The table below lists the formation energy, density of states near the Fermi level and mean nearest-neighbour distance of 10 crystals that contain titanium, all calculated with r2SCAN in GPAW 26.7.0.

\begin{tabular}{lrrrr}
\hline
crystal & structure & formation energy (eV/atom) & DOS within 0.2 eV of the Fermi level (states/eV per atom) & mean nearest-neighbour distance (Å) \\
\hline
Na2TiWO6 & P4/mmm & -2.557 & 0.06 & 2.0242 \\
Y3TiO6 & P-62m & -3.435 & 0.41 & 2.0614 \\
TiTaC & R3m & -0.679 & 0.65 & 2.1312 \\
ZrHfTiN3 & P3m1 & -1.896 & 0.34 & 2.2170 \\
TiNbCu6 & Pmm2 & -0.009 & 0.48 & 2.5289 \\
Ti2FeCoSb2 & R3m & -0.503 & 0.48 & 2.5471 \\
Ti3VSi4 & Pmmm & -0.467 & 0.59 & 2.5706 \\
TiNbMo2Si4 & Pmm2 & -0.302 & 0.48 & 2.5978 \\
TiNbRu2 & P4/mmm & -0.548 & 0.71 & 2.6747 \\
TiAl3 & Pmm2 & -0.266 & 0.61 & 2.7866 \\
\hline
\end{tabular}

Broadly speaking, the crystals with a higher formation energy are also those with a larger mean nearest-neighbour distance, though the link is a tendency rather than a rule. A case that runs against it is TiNbCu6, whose formation energy of −0.009 eV/atom exceeds the −0.548 eV/atom of TiNbRu2, while its mean nearest-neighbour distance of 2.5289 Å is smaller than the value for TiNbRu2, 2.6747 Å.